Computed formation energy, density and mean nearest-neighbour distance of crystals that contain titanium

This table holds 13 crystals that contain titanium. Its columns give the formation energy, density and mean nearest-neighbour distance. All values came from PBEsol calculations in VASP. These were calculated crystals. The calculations did not show that all can be made, and some exist only on paper.

```
crystal              formation energy (eV/atom)  density (g/cm³)  mean nearest-neighbour distance (Å)
TiPt7Si8 (Pm)                            -0.721           11.391                               2.4346
Ti4NiPt3Ge4 (P-43m)                      -0.844            9.372                               2.4810
Ti2WN3 (P-3m1)                           -1.345            9.351                               2.1065
Hf2Ti3N5 (I4/mmm)                        -1.936            9.253                               2.0987
TiNbIr2O8 (Imm2)                         -1.915            8.276                               1.9507
TiVCo6N2 (Fm-3m)                         -0.169            7.790                               2.0105
ZrTi2Nb3N6 (P3m1)                        -1.581            7.379                               2.1584
TiCd (R-3m)                               0.078            7.337                               2.8908
HfTiSi4 (F222)                           -0.618            6.312                               2.5757
ZrTi4N5 (I4/m)                           -1.913            5.935                               2.0840
HfTiNbVSi8 (Cm)                          -0.531            5.740                               2.4840
Ba3TiAl2O8 (Cm)                          -2.920            5.275                               1.9706
Sr2TiN2Cl2 (I4/mmm)                      -1.773            4.297                               2.3686
```

The formation energy was highest for TiCd (0.078 eV/atom) and lowest for Ba3TiAl2O8 (-2.920 eV/atom). We saw a tendency in the table. Where the mean nearest-neighbour distance was larger, the formation energy was mostly higher too. Sr2TiN2Cl2 went against this. Its mean nearest-neighbour distance was larger than that of TiVCo6N2 (2.3686 Å against 2.0105 Å). Yet its formation energy was lower: -1.773 eV/atom against -0.169 eV/atom. The mean formation energy was -0.623 eV/atom for the 3 crystals that contain silicon. It was -1.432 eV/atom for all other crystals.